**Results for crystals that contain aluminium: band gaps**

The band gaps of 7 crystals that contain aluminium are listed below. They were computed with VASP, using rSCAN. All structures had first been relaxed with PBEsol. The mean atomic mass depends only on the formula, not on the calculations.

\begin{tabular}{lrrr}
\hline
crystal & structure & band gap (eV) & mean atomic mass (u) \\
\hline
AlInO3 & R3c & 3.1 & 37.96 \\
AlIn3Bi2P2 & P1 & 0.0 & 106.42 \\
Al3SbAs2 & Imm2 & 1.3 & 58.76 \\
HfTi3AlN3 & P-6m2 & 0.0 & 48.89 \\
AlIn2SbAs2 & Imm2 & 0.4 & 88.04 \\
Sc4AlGa3O12 & R3 & 4.7 & 30.40 \\
LaAlO3 & R-3c & 4.6 & 42.78 \\
\hline
\end{tabular}

The table shows an inverse link. A higher mean atomic mass mostly comes with a smaller band gap. AlIn2SbAs2 and HfTi3AlN3 go against this tendency. The mean atomic mass of AlIn2SbAs2 is higher, 88.04 u against 48.89 u. Yet its band gap is larger, 0.4 eV against 0.0 eV. If only the 3 crystals that contain oxygen are counted, the mean band gap is 4.1 eV. The other crystals give a mean of 0.4 eV.